### Maximum gap near the Fermi level and substitution energy for a set of point defects in crystals that contain strontium

For 11 point defects in crystals that contain strontium, the maximum gap near the Fermi level and substitution energy were calculated with PBE, using VASP, and are given below.

<table>
<tr><th>crystal</th><th>crystal structure</th><th>defect</th><th>max. gap near the Fermi level (eV)</th><th>substitution energy (eV)</th></tr>
<tr><td>BaSrTi2O6</td><td>P4mm</td><td>Pb-doped, cell of 40 atoms</td><td>1.79</td><td>4.214</td></tr>
<tr><td>SrTiO3</td><td>P4/mmm</td><td>Y-doped, +1% biaxial strain in the (001) plane, cell of 30 atoms</td><td>2.02</td><td>-0.267</td></tr>
<tr><td>Sr2TiPbO6</td><td>P4mm</td><td>V-doped, cell of 40 atoms</td><td>0.44</td><td>1.931</td></tr>
<tr><td>Ba3SrNb2O9</td><td>P-3m1</td><td>Ge-doped, cell of 30 atoms</td><td>2.85</td><td>6.152</td></tr>
<tr><td>Sr3Ti2O7</td><td>I4/mmm</td><td>Ca-doped, cell of 24 atoms</td><td>1.90</td><td>0.313</td></tr>
<tr><td>Sr2NCl</td><td>R-3m</td><td>S-doped, cell of 28 atoms</td><td>1.83</td><td>-1.518</td></tr>
<tr><td>Sr2HfTiO6</td><td>I4/m</td><td>P-doped, cell of 40 atoms</td><td>0.93</td><td>7.315</td></tr>
<tr><td>SrMn2O4</td><td>I4_1/a</td><td>Fe-doped, cell of 28 atoms</td><td>0.37</td><td>1.266</td></tr>
<tr><td>Ba2SrHf3O9</td><td>Cmmm</td><td>F-doped, cell of 30 atoms</td><td>3.61</td><td>1.294</td></tr>
<tr><td>SrCaTi2O6</td><td>I-42m</td><td>Na-doped, cell of 40 atoms</td><td>2.18</td><td>4.417</td></tr>
<tr><td>Sr2ZrTiO6</td><td>I4/m</td><td>Sc-doped, cell of 40 atoms</td><td>2.68</td><td>1.710</td></tr>
</table>

No clear relation between the maximum gap near the Fermi level and the substitution energy was seen in this table.